### Crystals that contain boron: density, mean nearest-neighbour distance and band gap

The table lists density, mean nearest-neighbour distance and band gap for 13 crystals that contain boron, calculated with SCAN in GPAW.

| crystal | structure | density (g/cm³) | mean nearest-neighbour distance (Å) | band gap (eV) |
|---|---|---|---|---|
| YPt3B | Pm-3m | 14.558 | 2.3146 | 0.00 |
| Zn3Ge3B2C2 | P-6m2 | 5.960 | 2.0795 | 0.00 |
| LiAgSi2B2 | P-3m1 | 3.964 | 2.2399 | 0.00 |
| TaGe2B | P3m1 | 8.359 | 2.2902 | 0.00 |
| YB6 | Pm-3m | 3.759 | 1.8192 | 0.00 |
| YRh3B | Pm-3m | 9.375 | 2.2560 | 0.00 |
| InB3P4 | P-43m | 3.819 | 2.0961 | 0.22 |
| GaBAs2 | P-4m2 | 5.331 | 2.2143 | 0.66 |
| B2Te5 | I4/m | 5.824 | 2.3804 | 0.93 |
| BP | wurtzite | 2.991 | 1.9553 | 1.25 |
| B2AsP | P3m1 | 4.200 | 1.9903 | 1.26 |
| BP | zinc blende | 2.986 | 1.9614 | 1.52 |
| CuBSe2 | I-42d | 5.763 | 2.1549 | 1.70 |

- Among these crystals, B2Te5 has the largest mean nearest-neighbour distance, 2.3804 Å, and YB6 has the smallest, 1.8192 Å.
- As a rule, though not without exceptions, the density is higher for crystals whose mean nearest-neighbour distance is larger.
- The comparison of LiAgSi2B2 with Zn3Ge3B2C2 runs against the tendency: the mean nearest-neighbour distance of LiAgSi2B2 is larger (2.2399 Å against 2.0795 Å), whereas its density is lower (3.964 g/cm³ against 5.960 g/cm³).
- For LiAgSi2B2 and YRh3B, the mean nearest-neighbour distance is nearly equal (2.2399 Å against 2.2560 Å), whereas the density differs markedly (3.964 g/cm³ against 9.375 g/cm³).